**Crystals of four elements, density of states near the Fermi level and refractive index at 193 nm**

For each of 8 crystals of four elements, the table gives density of states near the Fermi level and refractive index at 193 nm. These are PBEsol results obtained with VASP 6.6.1.

```
crystal            DOS within 0.2 eV of the Fermi level (states/eV per atom)  refractive index at 193 nm
Cu2PdPtO4 (P2/m)                                                        0.75                        1.01
GaBSbAs (Pmm2)                                                          0.06                        1.07
TiTaSn2O6 (Fm-3m)                                                       0.35                        1.64
Zr2TiTaN2 (Amm2)                                                        0.44                        1.84
Zr2HfTiN2 (Amm2)                                                        0.50                        1.88
GaInCuO4 (R3m)                                                          0.32                        2.05
Ba2TiTaO6 (Fm-3m)                                                       0.22                        2.05
LaTiAl2O6 (P-3m1)                                                       0.43                        2.26
```

No clear connection between refractive index at 193 nm and density of states near the Fermi level is apparent here.